## Maximum zone-centre phonon frequencies without LO shift for a set of crystals that contain selenium

The table lists the maximum zone-centre phonon frequencies without LO shift of 12 crystals that contain selenium, calculated with LDA in SIESTA 5.4.2. The mean atomic mass needs no calculation of the crystal. The formula gives it.

```
crystal    structure  max. phonon at Γ, no LO shift (cm⁻¹)  mean atomic mass (u)
LiInSe2         P3m1                                422.36                    70
Ca3SeC         Pm-3m                                393.32                    42
ZrTiSe2S2       P3m1                                344.04                    60
VSe2          rutile                                320.88                    70
Na2Li2SeS        R3m                                319.08                    28
Zn2SeS           R3m                                318.47                    60
HfSnSe2S2       P2/m                                308.67                    87
GaInTeSe       P-6m2                                295.62                    98
ZrSnSe4         P2/m                                247.74                    88
InCuSe2         P3m1                                235.35                    84
SnSe          P4/nmm                                124.07                    99
SnSe       rock salt                                 53.35                    99
```

Crystals with a higher maximum zone-centre phonon frequency without LO shift mostly have a lower mean atomic mass. The tendency does not hold for LiInSe2 against Na2Li2SeS. With a maximum zone-centre phonon frequency without LO shift of 422.36 cm⁻¹ against 319.08 cm⁻¹, LiInSe2 still has a mean atomic mass of 70 u, which is higher than the 28 u of Na2Li2SeS. With almost equal maximum zone-centre phonon frequency without LO shift, 320.88 cm⁻¹ for VSe2 and 319.08 cm⁻¹ for Na2Li2SeS, the two still differ clearly in mean atomic mass, 70 u against 28 u.